### Table of crystals of space group P1 with their computed maximum atomic spin moment and band gap on the k-point mesh

What you see in the table are the maximum atomic spin moment and band gap on the k-point mesh of 15 crystals of space group P1, calculated with PBE+U using VASP 6.6.1. A gap below 0.1 eV counts as zero.

| crystal | max. spin moment of an atom (μB) | gap on the k-point mesh (eV) |
|---|---|---|
| Co3Bi4O6F6 | 2.76 | 2.5 |
| Ca3Nb2CoO9 | 2.72 | 2.3 |
| Li4Fe3O6 | 4.23 | 1.9 |
| V8Zn3CoO16 | 2.66 | 1.7 |
| Ba5V3Cr2O14 | 1.99 | 1.5 |
| Rb2CrSi3O9 | 2.12 | 1.2 |
| V2Fe2O3F9 | 4.29 | 1.2 |
| MgTi2CrO6 | 3.65 | 1.0 |
| Mn5NiO8 | 4.55 | 0.9 |
| Na3Cr4Co5O16 | 2.97 | 0.7 |
| Ba3NbV2O9 | 1.82 | 0.5 |
| Mg4Ni6SbO12 | 2.08 | 0.4 |
| Sr3Ti4V2O15 | 1.13 | 0.0 |
| Hf2MnCu2F14 | 4.63 | 0.0 |
| NaNiAg2F6 | 1.84 | 0.0 |

Sorting by band gap on the k-point mesh tells you little about the maximum atomic spin moment. The two don't follow each other in any obvious way in this set. If you scan the maximum atomic spin moment column, the top value belongs to Hf2MnCu2F14 with 4.63 μB and the bottom value to Sr3Ti4V2O15 with 1.13 μB.